### Calculated values of surface energy and mean nearest-neighbour distance for films with (11-20) faces

I ran PET-OMat-S calculations in UPET 0.3.1 for 8 films with (11-20) faces, and the table gives the surface energy and mean nearest-neighbour distance that came out of them.

```json
[
  {"crystal": "ZnSiN2(11-20)", "crystal structure": "R-3m", "film": "7.1 Å", "surface energy (J/m²)": 2.0, "mean nearest-neighbour distance (Å)": 1.91},
  {"crystal": "CrN(11-20)", "crystal structure": "P6_3/mmc", "film": "6.6 Å", "surface energy (J/m²)": 2.3, "mean nearest-neighbour distance (Å)": 1.92},
  {"crystal": "MgZnO2(11-20)", "crystal structure": "P-6m2", "film": "7.0 Å", "surface energy (J/m²)": 1.1, "mean nearest-neighbour distance (Å)": 1.98},
  {"crystal": "TaW2N3(11-20)", "crystal structure": "P-6m2", "film": "7.3 Å", "surface energy (J/m²)": 1.9, "mean nearest-neighbour distance (Å)": 2.13},
  {"crystal": "Ni2Cu5(11-20)", "crystal structure": "R-3m", "film": "6.3 Å", "surface energy (J/m²)": 1.9, "mean nearest-neighbour distance (Å)": 2.44},
  {"crystal": "AlInAsP(11-20)", "crystal structure": "P3m1", "film": "10.3 Å", "surface energy (J/m²)": 0.4, "mean nearest-neighbour distance (Å)": 2.45},
  {"crystal": "CrAgSe2(11-20)", "crystal structure": "R3m", "film": "7.5 Å", "surface energy (J/m²)": 0.4, "mean nearest-neighbour distance (Å)": 2.48},
  {"crystal": "Ga2BiSb(11-20)", "crystal structure": "R3m", "film": "6.7 Å", "surface energy (J/m²)": 0.4, "mean nearest-neighbour distance (Å)": 2.72}
]
```

The largest mean nearest-neighbour distance in the table belongs to Ga2BiSb(11-20), at 2.72 Å, and the smallest to ZnSiN2(11-20), at 1.91 Å. Crystals with a higher surface energy mostly have a smaller mean nearest-neighbour distance. Ni2Cu5(11-20) and MgZnO2(11-20) go against this: with 1.9 J/m² against 1.1 J/m², Ni2Cu5(11-20) has the higher surface energy, while its mean nearest-neighbour distance (2.44 Å) is larger than that of MgZnO2(11-20) (1.98 Å).